This table holds calculated values for 11 sheets that contain molybdenum. It gives their electron affinity and ionisation energy. PBE in GPAW 26.7.0 was used. The crystal structures were relaxed beforehand with a different method, PBE+D3(BJ).

```
crystal,form,electron affinity (eV),ionisation energy (eV)
WMoSe4,single layer,3.7,5.18
MoSeS,2 layers,3.7,4.58
WMoTe4,3 layers,3.8,4.63
WMoSe2S2,single layer,3.9,5.43
MoSe2,"turned 180°, Se over Se",3.9,5.30
W2MoS6,single layer,4.0,5.77
WMoTeSe3,2 layers,4.0,5.19
WMoS4,2 layers,4.2,5.37
MoS2,3 layers,4.3,5.36
WMoO4,single layer,5.4,6.56
Ta2Mo2O11,2 layers,6.0,8.64
```

The mean electron affinity is 3.8 eV for the crystals that contain selenium. There are 5 of them. The mean for all other crystals is 4.6 eV. Crystals with a higher ionisation energy mostly have a larger electron affinity. W2MoS6 is an exception. Its ionisation energy is higher than that of MoS2 (5.77 eV against 5.36 eV). But its electron affinity is smaller: 4.0 eV against 4.3 eV.